**Computed values: electron affinity, ionisation energy and minimum direct gap of sheets that contain sulfur**

The table lists 6 sheets that contain sulfur with their electron affinity, ionisation energy and minimum direct gap. All values were calculated with LDA in Quantum ESPRESSO. The calculations used structures already relaxed with a different method, PBE+D3(BJ).

| crystal | form | electron affinity (eV) | ionisation energy (eV) | minimum direct gap (eV) |
|---|---|---|---|---|
| PtS2 | 3 layers | 5.13 | 5.606 | 1.028 |
| WS2 | turned 180°, S over S | 4.14 | 5.741 | 1.913 |
| Sb2S2IBr | single layer | 4.20 | 5.887 | 1.692 |
| HfTiS4 | 3 layers | 6.01 | 6.183 | 0.195 |
| InS | 2 layers | 5.08 | 6.289 | 1.259 |
| HfS2 | 3 layers | 5.52 | 6.471 | 1.781 |

The largest minimum direct gap belongs to WS2, with 1.913 eV. The smallest minimum direct gap belongs to HfTiS4, with 0.195 eV. Compare the electron affinity with the minimum direct gap. In most cases the crystal whose electron affinity is larger has the smaller minimum direct gap. HfS2 is an exception. Its electron affinity is larger than that of InS (5.52 eV against 5.08 eV). Yet its minimum direct gap is larger: 1.781 eV against 1.259 eV.